Films with (10-10) faces: surface energy, mean nearest-neighbour distance and work function

PBEsol calculations in GPAW 26.7.0 supplied the surface energy, mean nearest-neighbour distance and work function of the 16 films with (10-10) faces in the following table.

```
crystal          crystal structure    film  surface energy (J/m²)  mean nearest-neighbour distance (Å)  work function (eV)
SrAs(10-10)                  P-62m  21.4 Å                    0.9                                2.826                2.69
Li5Mg(10-10)                 P-62m  13.7 Å                    0.6                                3.002                2.99
LiTlGe(10-10)               P6_3mc   7.8 Å                    0.5                                2.657                3.40
ScHf2C3(10-10)               P-3m1   8.5 Å                    3.9                                2.173                3.86
In(10-10)                 P6_3/mmc  11.4 Å                    0.4                                3.245                3.96
Al(10-10)                      hcp  19.7 Å                    0.9                                2.815                4.10
HfGaCo(10-10)                P-62m  11.9 Å                    2.4                                2.500                4.18
In2BiTe3(10-10)              P-3m1  15.3 Å                    0.3                                3.032                4.23
Nb2CN(10-10)                  R-3m   5.4 Å                    2.9                                2.018                4.26
Zr(10-10)                      hcp   8.3 Å                    1.9                                3.007                4.47
CrTe(10-10)              NiAs type   7.0 Å                    0.6                                2.741                4.53
Al3NiCu2(10-10)              P-3m1  14.3 Å                    1.5                                2.475                4.56
ZnCu5(10-10)                 P-3m1   4.4 Å                    1.6                                2.450                4.59
MnNiTe2(10-10)               P-3m1  10.4 Å                    0.5                                2.601                4.64
TaSiC2(10-10)               P6_3mc  13.9 Å                    1.7                                1.925                4.81
CoCu(10-10)              NiAs type   4.3 Å                    2.1                                2.374                4.86
```

The highest surface energy belongs to ScHf2C3(10-10) (3.9 J/m²) and the lowest to In2BiTe3(10-10) (0.3 J/m²). On the whole, the surface energy is lower where the mean nearest-neighbour distance is larger. The tendency fails for Zr(10-10) relative to MnNiTe2(10-10): the mean nearest-neighbour distance is larger for Zr(10-10) (3.007 Å, as against 2.601 Å), whereas the surface energy is higher (1.9 J/m², as against 0.5 J/m²). Another exception is found for SrAs(10-10) and LiTlGe(10-10). The mean nearest-neighbour distance of SrAs(10-10) (2.826 Å) is larger than that of LiTlGe(10-10) (2.657 Å), whereas the surface energy of SrAs(10-10), at 0.9 J/m², is higher than the 0.5 J/m² obtained for LiTlGe(10-10). In2BiTe3(10-10) and Zr(10-10) have almost the same mean nearest-neighbour distance (3.032 Å and 3.007 Å) but a clearly different surface energy (0.3 J/m² and 1.9 J/m²). The 3 crystals that contain carbon have a mean surface energy of 2.8 J/m², the remainder one of 1.1 J/m².